We calculated band gap, work function and mean nearest-neighbour distance for 14 films with (11-20) faces. The method was PBEsol. The program was VASP 6.6.1. The results are listed below.

```
crystal             crystal structure                     film  band gap (eV)  work function (eV)  mean nearest-neighbour distance (Å)
AlB2(11-20)                    P6/mmm                   12.0 Å            0.0                 4.8                               1.9172
Y2HfB6(11-20)                       –  10 Å, Hf at the surface            0.0                 4.2                               2.0368
Mg2Zr5Be3B5(11-20)                  –   8 Å, Mg at the surface            0.0                 3.8                               2.1070
ZrN(11-20)                  NiAs type                   11.1 Å            0.0                 3.7                               2.2004
NiSi2(11-20)                    P-3m1                    7.1 Å            0.0                 4.6                               2.2705
Ni(11-20)                         hcp                    6.1 Å            0.0                 4.7                               2.3614
Al3NiCu(11-20)                  P-3m1                    6.1 Å            0.0                 4.7                               2.4116
Al3NiPt(11-20)                   P3m1                    6.2 Å            0.0                 4.7                               2.4488
NiSb(11-20)                 NiAs type                    3.9 Å            0.0                 4.3                               2.4693
RuMo(11-20)                   WC type                   12.3 Å            0.0                 4.3                               2.6108
InCuAg2(11-20)                   P3m1                    4.5 Å            0.0                 4.5                               2.6187
AuPd(11-20)                         –   7 Å, Pd at the surface            0.0                 5.0                               2.7260
Bi3Se2S(11-20)                  P-3m1                    6.8 Å            0.0                 4.3                               2.8386
Sb(11-20)                        R-3m                    8.7 Å            0.0                 4.3                               2.8737
```

Sorting by mean nearest-neighbour distance gives no clear order in work function. The mean nearest-neighbour distance ranges from 1.9172 Å for AlB2(11-20) to 2.8737 Å for Sb(11-20).